Here 9 sheets that contain selenium are compared by their mean nearest-neighbour distance, band gap and energy above the bulk, each value calculated with r2SCAN+D4 as implemented in VASP 6.6.1.

```
crystal               form  mean nearest-neighbour distance (Å)  band gap (eV)  energy above the bulk (J/m²)
GaSe              2 layers                                 2.44            2.0                         0.235
AlSe          single layer                                 2.45            1.9                         0.182
InSe              2 layers                                 2.65            1.5                         0.204
InSbSe3       single layer                                 2.76            1.0                         0.253
Sb2Se3            2 layers                                 2.83            0.5                         0.262
Sb2TeSeS          2 layers                                 2.86            0.4                         0.334
Sb2TeSe2          2 layers                                 2.87            0.8                         0.272
Bi2Sb2Te3Se3  single layer                                 2.90            0.9                         0.254
Bi3Se4        single layer                                 2.90            0.0                         0.230
```

- At the top of the range stands GaSe, with a band gap of 2.0 eV. At the bottom stands Bi3Se4, with 0.0 eV.
- If the rows are compared pairwise, the one with the larger mean nearest-neighbour distance usually has the smaller band gap.
- Against the tendency, Bi2Sb2Te3Se3 combines a larger mean nearest-neighbour distance than Sb2TeSeS (2.90 Å against 2.86 Å) with a band gap that is larger (0.9 eV against 0.4 eV).
- The 5 crystals that contain antimony have a mean band gap of 0.7 eV. The others average 1.4 eV.